We ran PBEsol calculations in the unnamed code for 9 crystals of space group P4/mmm, and the table shows the resulting Young's modulus, elastic constant C44 and degree of spin polarisation near the Fermi level.

| crystal | Young's modulus (GPa) | C44 (GPa) | degree of spin polarisation (%) |
|---|---|---|---|
| SrCaRu2O6 | 191.8 | 54.8 | 9.0 |
| HfVGe2 | 79.7 | 11.7 | 35.7 |
| MnAl | 223.5 | 135.3 | 39.2 |
| TaFePb2O6 | 193.0 | 72.0 | 49.3 |
| CaFeO2 | 210.0 | 61.6 | 54.7 |
| SrFeO2 | 192.7 | 69.6 | 58.8 |
| Ca2TiFeO6 | 262.9 | 96.4 | 60.5 |
| FeNi6Pt | 271.8 | 137.9 | 62.0 |
| MnAl2Ir | 283.4 | 138.5 | 69.3 |

As a rule of thumb for this set, the higher the elastic constant C44, the higher the Young's modulus, with some exceptions. An example that goes the other way: the elastic constant C44 of MnAl (135.3 GPa) is higher than that of Ca2TiFeO6 (96.4 GPa), and still MnAl has a lower Young's modulus, 223.5 GPa compared with 262.9 GPa. Of all entries, HfVGe2 has the lowest Young's modulus and MnAl2Ir the highest, at 79.7 GPa and 283.4 GPa respectively.

Whether every crystal here can be made is beyond what these calculations show. Some exist only as computed structures.